For 13 crystals of three elements, the maximum zone-centre phonon frequency without LO shift and band gap were calculated with SOGGA using VASP and are given below.

```
crystal         structure  max. phonon at Γ, no LO shift (cm⁻¹)  band gap (eV)
Rh2WMo             P4/mmm                                 227.1           0.00
Ru2WMo             P4/mmm                                 226.2           0.00
Pt2WMo             P4/mmm                                 227.8           0.00
CdCoO2             P4/nmm                                 527.2           0.00
AlGaCo2           Heusler                                 351.4           0.00
CaCuBi       half-Heusler                                 197.5           0.00
TaAgO3   cubic perovskite                                 568.6           1.58
LiNbO2           P6_3/mmc                                 708.3           1.68
LaLuO3              P-6m2                                 626.0           1.74
RbTaO3   cubic perovskite                                 489.7           2.00
LiTaO3   cubic perovskite                                 616.0           2.29
MgTiO3                R-3                                 702.6           3.61
SrTiO3                R-3                                 689.9           3.71
```

LiNbO2 and MgTiO3 have nearly the same maximum zone-centre phonon frequency without LO shift (708.3 cm⁻¹ and 702.6 cm⁻¹) but clearly different band gaps (1.68 eV and 3.61 eV). A higher maximum zone-centre phonon frequency without LO shift mostly goes with a larger band gap. LiNbO2 departs from this trend: its maximum zone-centre phonon frequency without LO shift of 708.3 cm⁻¹ exceeds the 616.0 cm⁻¹ of LiTaO3, yet its band gap of 1.68 eV is smaller than the 2.29 eV of LiTaO3. Another counterexample involves TaAgO3 and RbTaO3. Although TaAgO3 has the higher maximum zone-centre phonon frequency without LO shift of the two (568.6 cm⁻¹ against 489.7 cm⁻¹), its band gap of 1.58 eV is smaller than the value of 2.00 eV for RbTaO3. Crystals that contain oxygen, 8 in number, average 2.08 eV in band gap, while the rest average 0.00 eV.